Surface energy and work function of films with (0001) faces

In the following table, 13 films with (0001) faces are compared by their surface energy and work function. These values come from calculations with PBE in Quantum ESPRESSO.

```
crystal	crystal structure	film	surface energy (J/m²)	work function (eV)
Au(0001)	hcp	7.3 Å	0.69	5.260
ZnIr2Si2(0001)	P-3m1	16.5 Å	1.31	5.064
Te(0001)	P3_121	21.8 Å	0.39	4.721
Ag(0001)	P6_3/mmc	4.8 Å	0.74	4.576
Zn3Cu(0001)	P6_3/mmc	8.6 Å	0.83	4.505
TaSi2(0001)	P6_222	8.8 Å	2.34	4.196
MoSi2(0001)	P6_222	8.8 Å	2.03	4.189
In3Pd2(0001)	P-3m1	16.9 Å	0.86	4.059
HfSn2(0001)	P6_222	7.7 Å	1.17	4.034
Al3In(0001)	P6_3/mmc	10.3 Å	0.55	3.992
Tl(0001)	hcp	13.9 Å	0.29	3.530
Zr(0001)	P6/mmm	14.7 Å	2.02	3.388
La(0001)	P6_3/mmc	6.1 Å	0.67	3.237
```

Of the crystals in the table, Au(0001) has the largest work function, at 5.260 eV, and La(0001) has the smallest work function, at 3.237 eV. For this set of crystals, the work function does not follow the surface energy in any obvious way.